**Table of volume per atom, density and formation energy for crystals that contain nitrogen**

For 10 crystals that contain nitrogen, the volume per atom, density and formation energy were calculated with LDA using VASP, and the results are collected in the table below. The mean atomic mass in the table is not a calculated result but follows directly from the chemical formula.

```
crystal,structure,volume per atom (Å³),density (g/cm³),formation energy (eV/atom),mean atomic mass (u)
Ba2HN,R-3m,22.24,5.41,-0.751,72
TiTaCN,P4/mmm,10.02,10.56,-1.310,64
NbCrN2,R-3m,9.19,7.81,-1.046,43
AlGa2SbN4,Pm,12.16,5.87,-0.543,43
YScGa2N4,P4mm,11.12,6.15,-1.195,41
GaAlN2,Pm,10.69,4.84,-1.272,31
HfSi5N8,Pm,11.25,4.54,-1.409,31
Li5TiAs2N,P4/mmm,13.02,3.49,-0.837,27
Li5MoP2N,P4/mmm,11.97,3.19,-0.598,23
BN,P-6m2,8.63,2.39,-1.540,12
```

On the whole, the mean atomic mass tends to rise with the density. For NbCrN2 and Ba2HN the pattern is reversed: NbCrN2 has the higher density (7.81 g/cm³ vs 5.41 g/cm³) but the lower mean atomic mass (43 u vs 72 u). Density is the mean atomic mass divided by the volume per atom, so Ba2HN can be less dense than NbCrN2 despite its heavier atoms. Each atom of Ba2HN occupies 22.24 Å³, compared with 9.19 Å³ for NbCrN2. The density ranges from 2.39 g/cm³ for BN to 10.56 g/cm³ for TiTaCN.

Volumes calculated with LDA tend to be a little smaller than measured ones, which makes the densities slightly too high.